# Crystals of space group P2_13 and their formation energy, net spin moment per atom and mean nearest-neighbour distance

I ran PBE calculations in VASP 6.6.1 for 6 crystals of space group P2_13. The table gives their formation energy, net spin moment per atom and mean nearest-neighbour distance.

\begin{tabular}{lrrr}
\hline
crystal & formation energy (eV/atom) & net moment per atom (μB) & mean nearest-neighbour distance (Å) \\
\hline
MnPb & 0.478 & 1.79 & 2.92 \\
MnGa & -0.033 & 1.37 & 2.55 \\
MnGe & -0.130 & 1.00 & 2.42 \\
FeGe & -0.097 & 0.52 & 2.37 \\
CrSi & -0.287 & 0.21 & 2.31 \\
MnSi & -0.481 & 0.49 & 2.28 \\
\hline
\end{tabular}

The formation energy of MnPb is the highest here, 0.478 eV/atom. The formation energy of MnSi is the lowest, -0.481 eV/atom. Crystals with a higher formation energy mostly have a larger mean nearest-neighbour distance as well. It is a tendency, not a strict rule. Compare FeGe with MnGe. FeGe has the higher formation energy of the two, -0.097 eV/atom against -0.130 eV/atom. Its mean nearest-neighbour distance is still smaller, 2.37 Å against 2.42 Å.